**Calculated density and band gap for crystals of space group P-4m2**

The density and band gap given here for 10 crystals of space group P-4m2 were obtained by calculation, using SCAN+rVV10 as implemented in VASP.

| crystal | density (g/cm³) | band gap (eV) |
|---|---|---|
| GaBN2 | 5.4 | 3.57 |
| Be2SeS | 3.4 | 2.91 |
| Al5GaP6 | 2.7 | 1.85 |
| Al5GaAs6 | 4.0 | 1.67 |
| Al3CuAs2S2 | 3.7 | 1.58 |
| Zn3CdSe4 | 5.4 | 1.47 |
| Al3CuAs2Se2 | 4.3 | 1.33 |
| Cd2TeS | 5.4 | 0.78 |
| In2BiAs | 6.6 | 0.00 |
| In2BiP | 6.3 | 0.00 |

In2BiAs has the highest density in this set, 6.6 g/cm³, while Al5GaP6 has the lowest, 2.7 g/cm³. In most cases, a crystal whose density is higher has a band gap that is smaller, although there are exceptions. Not every pair follows the trend. GaBN2, whose density is higher than that of Al3CuAs2S2 (5.4 g/cm³ versus 3.7 g/cm³), has a band gap of 3.57 eV, which is larger than the 1.58 eV found for Al3CuAs2S2.